**Calculated volumes per atom of crystals of space group C2/m**

Below are 12 crystals of space group C2/m. Their volumes per atom were computed at the SevenNet-0+D3(BJ) level with SevenNet. The mean atomic mass is not a calculated result. It follows directly from the chemical formula.

| crystal | volume per atom (Å³) | mean atomic mass (u) |
|---|---|---|
| TiSi3O8 | 8.508 | 21.68 |
| H4C9N2O | 9.397 | 9.76 |
| SiGe2SnO8 | 9.748 | 35.00 |
| Sc5InN6 | 11.347 | 35.30 |
| ZrTiO4 | 13.104 | 33.85 |
| La4GaCuO8 | 13.906 | 58.35 |
| CdCu2SnO4 | 14.139 | 52.78 |
| BaSnP2O8 | 14.322 | 37.16 |
| Zr2Cd2P3Cl3 | 21.653 | 60.65 |
| IrBr3 | 26.154 | 107.98 |
| Rb2K3Cl5 | 28.203 | 46.55 |
| K2BrCl | 32.860 | 48.39 |

The mean atomic mass and the volume per atom go roughly hand in hand here. A higher mean atomic mass generally comes with a larger volume per atom. La4GaCuO8 and Rb2K3Cl5 run against this tendency. Although La4GaCuO8 has the higher mean atomic mass (58.35 u, compared with 46.55 u for Rb2K3Cl5), its volume per atom of 13.906 Å³ is smaller than the 28.203 Å³ of Rb2K3Cl5. Look at the column for the volume per atom. Its largest entry, 32.860 Å³, is that of K2BrCl. Its smallest entry, 8.508 Å³, is that of TiSi3O8. Consider only the 3 crystals that contain chlorine. Their mean volume per atom comes to 27.572 Å³. The remaining crystals give a mean of 13.403 Å³.